# Density of states near the Fermi level and net spin moment per atom, computed for crystals of three elements

The following table gives density of states near the Fermi level and net spin moment per atom for 15 crystals of three elements, as calculated by SIESTA 5.4.2 at the BLYP level. All structures had been relaxed beforehand using PBE.

```
crystal            DOS within 0.2 eV of the Fermi level (states/eV per atom)  net moment per atom (μB)
Fe2CoPt (R3m)                                                          0.880                       1.9
Fe2CoPd (R3m)                                                          0.890                       1.9
MnFeCo6 (P4/mmm)                                                       1.479                       1.6
Co5NiPd (Cm)                                                           1.115                       1.3
CrCo2Si (Heusler)                                                      0.547                       1.0
CoNi2Pd (F-43m)                                                        1.375                       0.9
InCo4Ge (P-6m2)                                                        1.752                       0.6
V3AlO6 (R3)                                                            0.680                       0.6
VWO4 (Cmmm)                                                            0.442                       0.3
TaVO4 (Cmmm)                                                           0.504                       0.3
CoWGe (P-62m)                                                          1.104                       0.3
ScHfCo2 (Heusler)                                                      0.563                       0.3
CoNi2Mo (F-43m)                                                        1.157                       0.2
HfVO4 (Cmmm)                                                           0.467                       0.2
YTiSi (P4/nmm)                                                         1.109                       0.0
```

In this table, net spin moment per atom does not follow density of states near the Fermi level in any clear way. Mean net spin moment per atom: 1.8 μB for the 3 crystals that contain iron, 0.5 μB for the rest. With density of states near the Fermi level values of 1.115 states/eV per atom and 1.104 states/eV per atom, Co5NiPd and CoWGe are close in density of states near the Fermi level. Their net spin moment per atom differs clearly: 1.3 μB against 0.3 μB.